Listed below are 18 crystals of three elements with their shear modulus, elastic constant C13, transverse speed of sound and bulk modulus, calculated in SevenNet at the SevenNet-0 level.

```
crystal,structure,shear modulus (GPa),C13 (GPa),transverse speed of sound (km/s),bulk modulus (GPa)
LiI3O8,P-4,8.78,11,1.4,19
AlAuSe2,R3m,7.42,15,1.1,32
Cd2TeSe,R3m,9.50,29,1.3,36
Ca2SbF,P4/mmm,19.78,25,2.3,43
Ge3Te2Se,I4/mmm,30.73,4,2.3,56
PrAl2Ag2,P4/nmm,14.10,70,1.5,72
Li7HfO6,R3,41.70,54,3.3,77
HfFePb,P-62m,26.53,73,1.5,103
CaZnO2,I4_1/amd,48.15,99,3.2,119
NiRuSi4,R-3m,3.42,139,0.8,140
ThNi2H2,P6/mmm,30.39,80,1.7,141
CdSnO3,R32,44.60,101,2.6,144
Fe2Co5Ni3,P3m1,66.52,94,2.7,173
TiCo6Mo,P4/mmm,54.06,170,2.5,193
TiMoC,P3m1,91.11,141,3.7,202
YAl4N5,R-3m,80.83,111,4.2,226
CoNiRh,P3m1,71.34,151,2.7,238
Zr3Hf2N5,I4/mmm,98.45,171,3.2,271
```

Ordering the crystals by elastic constant C13 shows that the bulk modulus is generally higher where the elastic constant C13 is higher. NiRuSi4 and Fe2Co5Ni3 depart from this tendency. The elastic constant C13 of NiRuSi4 is higher (139 GPa against 94 GPa), but its bulk modulus is lower (140 GPa against 173 GPa).

The mean elastic constant C13 is 16 GPa among the 3 crystals that contain selenium and 99 GPa among the others. In the table, the elastic constant C13 of Zr3Hf2N5 (171 GPa) is the highest, and that of Ge3Te2Se (4 GPa) the lowest.